# Calculated density and mean nearest-neighbour distance for crystals that contain zirconium

Using VASP with TPSS, we computed the density and mean nearest-neighbour distance of 8 crystals that contain zirconium. The table gives the values. The mean atomic mass in the table was taken from the formula, not calculated.

| crystal | density (g/cm³) | mean nearest-neighbour distance (Å) | mean atomic mass (u) |
|---|---|---|---|
| Zr3Hf3CN5 (Cm) | 10.260 | 2.2740 | 74.27 |
| ZrTaNb2N4 (P3m1) | 9.581 | 2.2231 | 64.25 |
| Ba2ZrHfO6 (P4/mmm) | 7.200 | 2.2658 | 64.04 |
| ZrV2 (cubic Laves) | 6.620 | 2.7258 | 64.37 |
| ZrC (NiAs type) | 6.577 | 2.3545 | 51.62 |
| Zr3N4 (Fd-3m) | 5.702 | 2.1398 | 47.10 |
| CaZrO3 (cubic perovskite) | 4.232 | 2.2350 | 35.86 |
| ZrAl3 (I4/mmm) | 4.155 | 2.8272 | 43.04 |

The mean nearest-neighbour distance did not follow the density in any clear way here.